### Crystals of space group P4/mmm, calculated elastic constant C12, elastic constant C11 and Young's modulus

The table lists elastic constant C12, elastic constant C11 and Young's modulus for 8 crystals of space group P4/mmm. All values were calculated at the PBEsol level with VASP 6.6.1.

<table>
<tr><th>crystal</th><th>C12 (GPa)</th><th>C11 (GPa)</th><th>Young's modulus (GPa)</th></tr>
<tr><td>KZn4As3</td><td>15.8</td><td>95.60</td><td>44.09</td></tr>
<tr><td>RbZn4As3</td><td>17.5</td><td>92.17</td><td>50.51</td></tr>
<tr><td>MnSn2</td><td>38.7</td><td>104.75</td><td>65.41</td></tr>
<tr><td>Al4CuPt</td><td>78.5</td><td>178.15</td><td>120.52</td></tr>
<tr><td>MgGaHC</td><td>55.2</td><td>250.53</td><td>170.23</td></tr>
<tr><td>YGaN2</td><td>70.4</td><td>328.32</td><td>265.24</td></tr>
<tr><td>YInN2</td><td>79.6</td><td>321.09</td><td>266.15</td></tr>
<tr><td>YAlN2</td><td>76.3</td><td>376.39</td><td>335.57</td></tr>
</table>

- YAlN2 has the highest elastic constant C11 here (376.39 GPa). RbZn4As3 has the lowest (92.17 GPa).
- A higher Young's modulus mostly goes with a higher elastic constant C11 here.
- Compare RbZn4As3 (Young's modulus 50.51 GPa, elastic constant C11 92.17 GPa) with KZn4As3 (Young's modulus 44.09 GPa, elastic constant C11 95.60 GPa). Here the crystal with the higher Young's modulus has the lower elastic constant C11.
- The elastic constant C11 decreases steadily along YAlN2 376.39 GPa, YGaN2 328.32 GPa, YInN2 321.09 GPa.
- 3 crystals in the table contain yttrium. Their mean elastic constant C11 is 341.93 GPa, compared with 144.24 GPa for the remaining ones.